**Crystals of space group R3m and their maximum zone-centre phonon frequency without LO shift and elastic constant C12**

MACE 0.3.16 calculations with MACE-MPA-0+D3(BJ) supplied the maximum zone-centre phonon frequency without LO shift and elastic constant C12 of the 18 crystals of space group R3m tabulated below.

<table>
<tr><th>crystal</th><th>max. phonon at Γ, no LO shift (cm⁻¹)</th><th>C12 (GPa)</th></tr>
<tr><td>Zn2Al2CdO6</td><td>672.86</td><td>132.74</td></tr>
<tr><td>Zn2Ga2CdO6</td><td>599.02</td><td>131.60</td></tr>
<tr><td>YSc2InN4</td><td>593.24</td><td>109.73</td></tr>
<tr><td>Al5SbAs2P2</td><td>456.72</td><td>62.30</td></tr>
<tr><td>WS2</td><td>428.41</td><td>56.06</td></tr>
<tr><td>BeSnAs2</td><td>424.69</td><td>51.39</td></tr>
<tr><td>MgZn4Te5</td><td>272.95</td><td>37.36</td></tr>
<tr><td>In4TeSe2S</td><td>250.65</td><td>20.24</td></tr>
<tr><td>NbAu3Te3Se</td><td>241.69</td><td>22.97</td></tr>
<tr><td>Zn4TeSe3</td><td>236.55</td><td>42.31</td></tr>
<tr><td>ScBiTe2S</td><td>227.33</td><td>20.14</td></tr>
<tr><td>CdPbSeS</td><td>205.97</td><td>45.37</td></tr>
<tr><td>MnCdSe2</td><td>203.06</td><td>40.53</td></tr>
<tr><td>BiSbTeSe2</td><td>189.26</td><td>28.22</td></tr>
<tr><td>Bi2Sb2Te5Se</td><td>182.20</td><td>22.98</td></tr>
<tr><td>KGdTeSe</td><td>155.99</td><td>15.45</td></tr>
<tr><td>Hg4Te3Se</td><td>153.63</td><td>32.03</td></tr>
<tr><td>AgBiSbI</td><td>126.99</td><td>20.73</td></tr>
</table>

Between AgBiSbI, at 126.99 cm⁻¹, and Zn2Al2CdO6, at 672.86 cm⁻¹, lie all other maximum zone-centre phonon frequencies without LO shift of the table. The elastic constant C12 and the maximum zone-centre phonon frequency without LO shift mostly rise together in this table. Hg4Te3Se runs against this tendency: its elastic constant C12 of 32.03 GPa is higher than that of ScBiTe2S (20.14 GPa), yet its maximum zone-centre phonon frequency without LO shift, 153.63 cm⁻¹, is lower than the 227.33 cm⁻¹ of ScBiTe2S. Among the 9 crystals that contain selenium, the maximum zone-centre phonon frequency without LO shift averages 202.11 cm⁻¹. The remaining crystals average 422.47 cm⁻¹.